## Crystals that contain yttrium, band gap and formation energy from calculation

For 8 crystals that contain yttrium, band gap and formation energy were computed at the PBE level using VASP and are summarized in the table. Mean atomic mass is determined by the formula and was not computed. Whether each of these crystals can be made is not addressed by calculations of this kind, and some exist only in computation.

```
crystal             band gap (eV)  mean atomic mass (u)  formation energy (eV/atom)
Li6LaYAs4 (P2/m)              0.3                 47.43                      −1.018
YScInN3 (Amm2)                1.0                 48.45                      −1.046
Y2Mn2N3Cl3 (P-6m2)            0.0                 43.61                      −0.911
YAsO4 (I4_1/amd)              3.7                 37.97                      −2.391
YSc4N5 (I4/mmm)               0.0                 33.88                      −1.833
CaY2Ge2 (P4/mbm)              0.0                 72.63                      −0.747
YScIn (P3m1)                  0.0                 82.89                      −0.370
YInN2 (I4/mmm)                0.6                 57.94                      −0.705
```

YScIn has the highest formation energy in the table (−0.370 eV/atom), and YAsO4 has the lowest formation energy (−2.391 eV/atom). In most cases the mean atomic mass is higher where the formation energy is higher. Compared with YScInN3, Y2Mn2N3Cl3 has a higher formation energy (−0.911 eV/atom against −1.046 eV/atom), while its mean atomic mass is lower (43.61 u against 48.45 u). The 3 crystals that contain indium have a mean formation energy of −0.707 eV/atom, against −1.380 eV/atom for the remainder.